The table below lists change in volume per atom, substitution energy and distance to the site's neighbours for 8 nickel-doped crystals that contain aluminium, calculated with PBE in VASP 6.6.1.

| crystal | crystal structure | defect | change in volume (%) | substitution energy (eV) | mean distance to neighbours (Å) |
|---|---|---|---|---|---|
| ZnAl2 | P-3m1 | Ni-doped, −3% biaxial strain in the (0001) plane, cell of 27 atoms | −1.647 | −0.8 | 2.7223 |
| GaAlP2 | R3m | Ni-doped, cell of 28 atoms | −1.328 | 2.3 | 2.2640 |
| Al5CuWMo | P4/mmm | Ni-doped, cell of 32 atoms | −0.278 | 0.1 | 2.6970 |
| AlCo2Si2 | P-3m1 | Ni-doped, cell of 30 atoms | −0.481 | 1.2 | 2.3817 |
| AlCu6Ir | P4/mmm | Ni-doped, cell of 32 atoms | −0.858 | −0.2 | 2.5808 |
| Al4CuIr | I422 | Ni-doped, cell of 24 atoms | −1.571 | 0.7 | 2.5249 |
| Al5CuW2 | Cmmm | Ni-doped, +1.6% biaxial strain in the (110) plane, cell of 32 atoms | −0.199 | 0.0 | 2.7203 |
| Al6CuAg | Pmmm | Ni-doped, cell of 32 atoms | −0.485 | −0.6 | 2.7193 |

The largest distance to the site's neighbours in the table belongs to Ni-doped ZnAl2 at 2.7223 Å, the smallest to Ni-doped GaAlP2 at 2.2640 Å. The table shows a tendency for distance to the site's neighbours to be smaller where substitution energy is higher. Ni-doped Al5CuWMo and Ni-doped AlCu6Ir run against this tendency. Ni-doped Al5CuWMo has the higher substitution energy, 0.1 eV against −0.2 eV, yet its distance to the site's neighbours is larger: 2.6970 Å against 2.5808 Å. Averaged over the 5 crystals that contain copper, distance to the site's neighbours is 2.6485 Å. Over the other crystals it is 2.4560 Å.